For a first look at crystals that contain selenium, the table shows the formation energy, band gap and effective hole mass of 13 of them, as calculated with PBEsol in VASP 6.6.1. Expect the PBEsol band gaps to be somewhat smaller than measured band gaps.

```
crystal,formation energy (eV/atom),band gap (eV),hole mass (mₑ)
Cd2SeSO8 (Amm2),-1.189,2.188,1.579
NaAl2AgSe4 (I-4),-0.772,1.641,1.416
Na3AsSe2S2 (P2_1),-0.721,0.768,0.823
Li3BiSe3 (R3c),-0.881,2.031,0.710
LiGaSe2 (Pna2_1),-0.883,2.154,0.530
Zn3Se2 (P4mm),-0.134,1.336,0.516
Ba3Se2S (Immm),-2.092,1.865,0.491
YAgSe2 (P3m1),-1.197,1.516,0.393
LaInSe3 (Pnma),-1.234,0.878,0.347
LaScSe3 (Pnma),-1.893,1.180,0.324
Zn10TeSe3S6 (P1),-0.712,1.603,0.317
Mg3Hg3SeS5 (P31m),-0.774,0.625,0.257
MgCd7Te2Se2S4 (Pm),-0.600,0.315,0.219
```

As a general tendency, the effective hole mass is larger where the band gap is larger. The trend is not followed by Zn10TeSe3S6 and Na3AsSe2S2. The band gap of Zn10TeSe3S6 is larger (1.603 eV, against 0.768 eV for Na3AsSe2S2), while the effective hole mass of Zn10TeSe3S6, at 0.317 mₑ, is smaller than the 0.823 mₑ of Na3AsSe2S2. Cd2SeSO8 and LiGaSe2 are close in band gap, 2.188 eV against 2.154 eV, yet they differ clearly in effective hole mass, 1.579 mₑ against 0.530 mₑ. Of all the crystals in the table, Cd2SeSO8 has the largest effective hole mass, 1.579 mₑ, and MgCd7Te2Se2S4 has the smallest, 0.219 mₑ.